Using the unnamed code with PBEsol, the Drude plasma energy, product of resistivity and mean free path and basal-plane phonon-limited resistivity at 300 K of 13 crystals of two elements were calculated, and they are listed in the following table.

| crystal | structure | Drude plasma energy (eV) | resistivity × mean free path (×10⁻¹⁶ Ω m²) | basal-plane phonon-limited resistivity at 300 K (μΩ cm) |
|---|---|---|---|---|
| Hf3N2 | R-3m | 3.203 | 21.514 | 45 |
| BaLi5 | P6/mmm | 3.404 | 18.720 | 78 |
| Al5W | R32 | 4.306 | 18.364 | 18 |
| Sc2C | R-3m | 2.327 | 18.327 | 28 |
| LaAl4 | I4/mmm | 5.135 | 12.673 | 22 |
| MoP | WC type | 5.578 | 10.901 | 11 |
| AuSn2 | R-3m | 7.371 | 10.206 | 15 |
| Ag2Au | R-3m | 8.479 | 9.023 | 2 |
| NbAu3 | P4/mmm | 6.421 | 8.764 | 10 |
| WB2 | R-3m | 6.740 | 8.161 | 14 |
| TaMo2 | P4/mmm | 7.368 | 7.653 | 4 |
| NiCu3 | P-6m2 | 6.393 | 7.231 | 3 |
| WMo2 | I4/mmm | 8.171 | 6.676 | 6 |

As a tendency, the product of resistivity and mean free path increases with the basal-plane phonon-limited resistivity at 300 K, so crystals with a higher basal-plane phonon-limited resistivity at 300 K mostly show a larger product of resistivity and mean free path. WMo2 and Ag2Au break the pattern. The basal-plane phonon-limited resistivity at 300 K is 6 μΩ cm for WMo2 and 2 μΩ cm for Ag2Au, yet the product of resistivity and mean free path of WMo2, 6.676 ×10⁻¹⁶ Ω m², is smaller than the 9.023 ×10⁻¹⁶ Ω m² of Ag2Au. BaLi5 has the highest basal-plane phonon-limited resistivity at 300 K in the table, 78 μΩ cm, and Ag2Au has the lowest, 2 μΩ cm.